For 13 crystals of space group Pm, the mean nearest-neighbour distance and density were calculated in VASP with rev-vdW-DF2. The results are tabulated here. Unlike the other columns, the mean atomic mass follows directly from the formula.

| crystal | mean nearest-neighbour distance (Å) | density (g/cm³) | mean atomic mass (u) |
|---|---|---|---|
| PtWTe2Se2 | 2.5545 | 9.169 | 132.0 |
| PtMo3Te3Se4S | 2.5450 | 7.449 | 101.1 |
| In2Bi2Te3S3 | 2.7745 | 6.478 | 112.7 |
| Mo4Te2Se3S3 | 2.4950 | 6.464 | 81.0 |
| GeSn2Pb | 2.7546 | 6.238 | 129.3 |
| VMoSn2Se8 | 2.5932 | 6.038 | 84.7 |
| Ti4Te7Se | 2.7302 | 6.010 | 97.0 |
| Zr4Te5Se3 | 2.7902 | 6.002 | 103.3 |
| Ge4Te3S | 2.7167 | 5.557 | 88.2 |
| Mg2ZnCu3O6 | 1.9694 | 5.537 | 33.4 |
| Mo2SeS3 | 2.4304 | 5.509 | 61.2 |
| Ge8Se7S | 2.5660 | 5.228 | 72.9 |
| Si3C | 1.9694 | 2.655 | 24.1 |

A higher mean atomic mass mostly goes with a larger mean nearest-neighbour distance in this table. PtWTe2Se2 has a higher mean atomic mass than Ti4Te7Se (132.0 u against 97.0 u). Its mean nearest-neighbour distance is nevertheless smaller: 2.5545 Å against 2.7302 Å. PtMo3Te3Se4S compared with VMoSn2Se8 is an exception too. Although the mean atomic mass of PtMo3Te3Se4S is higher (101.1 u against 84.7 u), its mean nearest-neighbour distance is smaller: 2.5450 Å against 2.5932 Å.